**Computed Poisson's ratio and minimum optical phonon frequency for crystals that contain tellurium**

With MACE-MPA-0 in MACE, the Poisson's ratio and minimum optical phonon frequency were calculated for 14 crystals that contain tellurium, and the table collects the results.

\begin{tabular}{lrr}
\hline
crystal & Poisson's ratio & min. optical phonon at Γ (cm⁻¹) \\
\hline
HfWTe2Se2 (P2/m) & 0.2271 & -47 \\
Mn2TeS (P-6m2) & 0.2324 & 101 \\
TiCdTeO2 (P4/mmm) & 0.2945 & -337 \\
AlGaCu2Te2Se2 (C2) & 0.3062 & 54 \\
Sr5TeSe4 (I4/m) & 0.2258 & 62 \\
Ge2TeSe (R3m) & 0.3176 & 68 \\
Mg3PbTe2Se2 (Cm) & 0.3371 & 26 \\
ScTlTeSe (R3m) & 0.2495 & 40 \\
Cu3PTe4 (I-42m) & 0.3494 & 55 \\
MgHgTe2 (P6\_3mc) & 0.3276 & 19 \\
Mg2ZnBeTe4 (R3m) & 0.3296 & 32 \\
PdTe2 (Pa-3) & 0.3246 & 42 \\
Zr6TiTe2 (P-62m) & 0.3317 & 70 \\
Mg2TeS (R3m) & 0.3484 & 62 \\
\hline
\end{tabular}

No evident pattern links the Poisson's ratio to the minimum optical phonon frequency among these crystals. No crystal in the table exceeds the Poisson's ratio of Cu3PTe4 (0.3494), and none falls below that of Sr5TeSe4 (0.2258). A mean Poisson's ratio of 0.3357 holds for the 4 crystals that contain magnesium, and one of 0.2859 for the others. A negative entry in the table of phonon frequencies stands for an imaginary frequency and indicates that the structure is unstable in this form.